Below are 17 crystals that contain cadmium with their formation energy, density, bulk modulus and shear modulus, each calculated in MACE using MACE-MPA-0.

```
crystal	formation energy (eV/atom)	density (g/cm³)	bulk modulus (GPa)	shear modulus (GPa)
Li4CdAu2Sn (R3m)	-0.4773	7.8	52	20
CdSnPb4Te6 (P-3m1)	-0.3901	7.5	39	16
Cd4S3O (Pm-3m)	-0.5440	6.1	83	32
TiCd2GeO6 (R3)	-1.9841	6.1	144	46
Cd2PI (R-3m)	-0.2216	6.1	46	13
CdCu2SnO4 (P312)	-1.1474	6.0	102	30
CdHgC2O6 (R-3)	-1.3143	5.8	80	19
Mg2ZnCd5O8 (Cm)	-1.5921	5.5	99	26
Cd4B3SbO10 (Cm)	-1.8259	5.5	78	31
CaZnCd2O4 (P1)	-1.6863	5.1	85	20
InCdSbS (R3m)	-0.3392	5.1	43	16
Mg3ZnCd2O6 (Cm)	-2.0080	4.7	99	31
Mg2Cd6Se5S3 (Cm)	-0.8034	4.5	43	15
MgCd3Se2S2 (Cmm2)	-0.8065	4.4	46	15
Cd2SeSO8 (C2/m)	-1.2859	4.4	51	23
MgCdSeS (Pmm2)	-0.9787	3.9	47	16
Na4ZnCdS4 (I222)	-0.9394	2.8	27	12
```

Sorting by bulk modulus roughly sorts by shear modulus too: the higher the bulk modulus, the higher the shear modulus, on the whole. Not every pair follows the rule. The bulk modulus of Cd2PI is higher than that of CdSnPb4Te6, 46 GPa against 39 GPa, yet its shear modulus, 13 GPa, is lower than that of CdSnPb4Te6, 16 GPa.